Point defects in crystals that contain tin, calculated outward shift of the neighbours, maximum shift of a host atom and defect formation energy

Listed are 6 point defects in crystals that contain tin with their outward shift of the neighbours, maximum shift of a host atom and defect formation energy, as calculated with PBE in GPAW.

| crystal | crystal structure | defect | mean outward shift of neighbours (Å) | max. shift of a host atom (Å) | defect formation energy (eV) |
|---|---|---|---|---|---|
| Ti2SnC | P6_3/mmc | Ti-on-Sn antisite, cell of 32 atoms | −0.003 | 0.038 | 1.1 |
| Ge3Sn | P3m1 | Sn-on-Ge antisite (site 2 of 6), cell of 32 atoms | 0.109 | 0.114 | −0.2 |
| Ge2Sn | P3m1 | Ge-on-Sn antisite (site 3 of 4), cell of 36 atoms | −0.144 | 0.155 | −0.4 |
| Si3GeSnC3 | Pmm2 | C vacancy (3-fold site), cell of 31 atoms | 0.059 | 0.247 | 1.7 |
| Mg2GeSnO6 | R3 | Mg vacancy (site 2 of 2), cell of 39 atoms | 0.149 | 0.280 | 8.6 |
| Ge5SnN8 | F-43m | Ge-on-N antisite (next to 3 Ge and 1 Sn), cell of 28 atoms | 0.250 | 0.605 | 6.4 |

In most cases, the outward shift of the neighbours increases as the maximum shift of a host atom does. Against this tendency, the Ge-on-Sn antisite in Ge2Sn has a larger maximum shift of a host atom than the Ti-on-Sn antisite in Ti2SnC (0.155 Å against 0.038 Å) and still a smaller outward shift of the neighbours (−0.144 Å against −0.003 Å). The defects carry no charge, and atoms added or removed are taken from or given to the pure elements.